**Table of formation energy, mean nearest-neighbour distance, density and lattice parameter c for crystals of space group Pca2_1**

For 11 crystals of space group Pca2_1 I ran MACE-MPA-0 calculations in MACE to get the formation energy, mean nearest-neighbour distance, density and lattice parameter c. The values are in the table.

```
crystal,formation energy (eV/atom),mean nearest-neighbour distance (Å),density (g/cm³),c (Å)
PdPtTe4,-0.3231,2.76,8.955,6.703
IrSbTe,-0.4235,2.68,10.796,6.476
TiS2,-1.0964,2.40,3.609,5.766
NiAsP,-0.2912,2.30,6.127,5.618
ZrO2,-3.5055,2.10,5.771,5.174
MgSnO3,-2.1740,2.06,5.612,5.415
ZnSnO3,-1.6443,2.04,6.682,5.330
CuSnO3,-1.2413,2.04,6.775,5.311
TiNbO4,-2.8983,1.96,4.750,5.628
ZnAlNO,-1.5610,1.89,4.473,5.159
LiSiNO,-1.9570,1.73,2.667,4.785
```

The lattice parameter c of PdPtTe4, 6.703 Å, is the largest lattice parameter c here, while that of LiSiNO, 4.785 Å, is the smallest lattice parameter c. The lattice parameter c and the mean nearest-neighbour distance tend to rise together in this table, although a few rows break the pattern.

One exception is TiNbO4: its lattice parameter c is larger than that of ZrO2 (5.628 Å against 5.174 Å), yet its mean nearest-neighbour distance is smaller (1.96 Å against 2.10 Å). Averaged over the 7 crystals that contain oxygen, the lattice parameter c is 5.257 Å. For the rest it is 6.141 Å.